## Degree of spin polarisation near the Fermi level and Fermi velocity across crystals of space group Imm2

The table lists the degree of spin polarisation near the Fermi level and Fermi velocity of 6 crystals of space group Imm2, which we calculate with revTPSS in VASP 6.6.1. We use crystal structures that were previously relaxed with PBEsol.

| crystal | degree of spin polarisation (%) | mean Fermi velocity (×10⁵ m/s) |
|---|---|---|
| CoRu3 | 2 | 4.1 |
| CoAg3 | 57 | 3.8 |
| CoNiCu2 | 47 | 3.8 |
| CoCu3 | 53 | 2.9 |
| FeCoPt | 68 | 2.9 |
| FeCoPd | 73 | 2.7 |

FeCoPd has the highest degree of spin polarisation near the Fermi level in the table (73 %), and CoRu3 has the lowest degree of spin polarisation near the Fermi level (2 %). A higher degree of spin polarisation near the Fermi level largely goes together with a lower Fermi velocity, though not for every pair of crystals. Compared with CoCu3, CoAg3 has a higher degree of spin polarisation near the Fermi level (57 % against 53 %) but a higher Fermi velocity (3.8 ×10⁵ m/s against 2.9 ×10⁵ m/s), contrary to the trend.